Calculated formation energy and density of crystals of space group Fm-3m

Calculated with vdW-DF-cx in SIESTA, the formation energy and density of 15 crystals of space group Fm-3m are set out below.

| crystal | formation energy (eV/atom) | density (g/cm³) |
|---|---|---|
| MgSc6CdC2 | -0.4637 | 3.79 |
| Cs2AgPdF6 | -2.2045 | 5.85 |
| LaSc3 | 0.0924 | 4.32 |
| K2AgPdF6 | -2.1304 | 4.24 |
| Na2AgPdF6 | -1.9245 | 4.00 |
| Rb2AgPdF6 | -2.1648 | 5.11 |
| CaHfF6 | -3.9717 | 3.56 |
| LaMg3 | -0.1165 | 3.37 |
| AgW3 | 0.6751 | 16.95 |
| Cu6PtAs | -0.0248 | 10.70 |
| Li3Hg | -0.3250 | 5.49 |
| CaSiF6 | -3.4769 | 2.42 |
| Cu6PdPt | -0.1147 | 11.44 |
| K3LaCl6 | -2.2947 | 2.12 |
| Cd6Mo | 0.1651 | 8.69 |

The highest formation energy in the table belongs to AgW3, at 0.6751 eV/atom, and the lowest to CaHfF6, at -3.9717 eV/atom. The densities and formation energies broadly rise together: crystals with a higher density mostly show a higher formation energy.

Cs2AgPdF6 is an exception: its density is higher than that of LaMg3 (5.85 g/cm³ against 3.37 g/cm³), yet its formation energy is lower (-2.2045 eV/atom against -0.1165 eV/atom). Taking the 6 crystals that contain fluorine separately gives a mean formation energy of -2.6455 eV/atom, while the remaining crystals average -0.2674 eV/atom. Down the group the formation energy decreases without interruption (Na2AgPdF6 -1.9245 eV/atom, K2AgPdF6 -2.1304 eV/atom, Rb2AgPdF6 -2.1648 eV/atom, Cs2AgPdF6 -2.2045 eV/atom).